## Calculated Young's modulus, volume per atom, minimum direct gap and minimum optical phonon frequency of crystals of space group P3m1

The values below are calculated with PBEsol in GPAW and cover the Young's modulus, volume per atom, minimum direct gap and minimum optical phonon frequency of 15 crystals of space group P3m1.

| crystal | Young's modulus (GPa) | volume per atom (Å³) | minimum direct gap (eV) | min. optical phonon at Γ (cm⁻¹) |
|---|---|---|---|---|
| NaLi5P2 | 65.5 | 16.082 | 1.6 | 112.7 |
| SrAlSnH | 80.6 | 21.535 | 1.2 | 110.6 |
| Al3SbP2 | 97.5 | 23.134 | 0.8 | 59.1 |
| AlGaBAs3 | 123.0 | 19.821 | 0.2 | 57.1 |
| MgZnSe2 | 51.4 | 24.253 | 1.6 | 50.6 |
| CaZn3O4 | 51.5 | 13.047 | 1.0 | 47.6 |
| MgZn2Se3 | 59.2 | 23.579 | 1.5 | 44.4 |
| Cu2BrCl | 31.8 | 20.361 | 0.5 | 32.0 |
| Mg3Zn3Se2S4 | 59.3 | 21.945 | 1.7 | 32.0 |
| Mg3Te2Se | 33.8 | 30.789 | 1.8 | 31.9 |
| Zr2HfPb3O9 | 152.6 | 14.390 | 3.0 | 30.8 |
| MgZnCdTe3 | 40.9 | 31.600 | 1.0 | 30.5 |
| CuAgI2 | 27.1 | 29.944 | 1.0 | 26.8 |
| MgCdHgTe3 | 36.0 | 33.885 | 0.4 | 22.5 |
| CsTiTlCl6 | 14.9 | 27.567 | 2.2 | 21.8 |

The minimum optical phonon frequency ranges from 21.8 cm⁻¹ for CsTiTlCl6 to 112.7 cm⁻¹ for NaLi5P2. A higher Young's modulus largely goes together with a higher minimum optical phonon frequency, though not for every pair of crystals. The tendency does not hold for Zr2HfPb3O9 and MgZnSe2. With a Young's modulus of 152.6 GPa, Zr2HfPb3O9 exceeds MgZnSe2 (51.4 GPa) in this respect, but its minimum optical phonon frequency of 30.8 cm⁻¹ is lower than that of MgZnSe2, which is 50.6 cm⁻¹. For the 3 crystals that contain aluminium, we find a mean minimum optical phonon frequency of 75.6 cm⁻¹. The remaining crystals average 40.3 cm⁻¹.